This table holds calculated work function and mean nearest-neighbour distance for 8 films that contain tungsten. The calculations used PBEsol and were run in VASP.

```json
[
  {"crystal": "TaWO4(110)", "crystal structure": "I4_1md", "film": "9.8 Å", "work function (eV)": 4.94, "mean nearest-neighbour distance (Å)": 1.9537},
  {"crystal": "WMoN(11-20)", "crystal structure": "R3m", "film": "7.2 Å", "work function (eV)": 4.29, "mean nearest-neighbour distance (Å)": 2.0422},
  {"crystal": "Ti3WC4(11-20)", "crystal structure": "R-3m", "film": "4.6 Å", "work function (eV)": 4.17, "mean nearest-neighbour distance (Å)": 2.0831},
  {"crystal": "TaNbWP3(10-10)", "crystal structure": "–", "film": "10 Å, W at the surface", "work function (eV)": 4.64, "mean nearest-neighbour distance (Å)": 2.4573},
  {"crystal": "ZrWSi2(010)", "crystal structure": "Pmc2_1", "film": "10.0 Å", "work function (eV)": 3.54, "mean nearest-neighbour distance (Å)": 2.5063},
  {"crystal": "Ta2WSi6(001)", "crystal structure": "C222", "film": "13.0 Å", "work function (eV)": 4.07, "mean nearest-neighbour distance (Å)": 2.5417},
  {"crystal": "IrW(100)", "crystal structure": "Pmma", "film": "11.1 Å", "work function (eV)": 5.15, "mean nearest-neighbour distance (Å)": 2.6587},
  {"crystal": "NbReW(001)", "crystal structure": "–", "film": "13 Å, Nb at the surface", "work function (eV)": 4.77, "mean nearest-neighbour distance (Å)": 2.6943}
]
```

The mean nearest-neighbour distance is largest for NbReW(001) (2.6943 Å) and smallest for TaWO4(110) (1.9537 Å). There is no clear trend linking the mean nearest-neighbour distance to the work function in these results.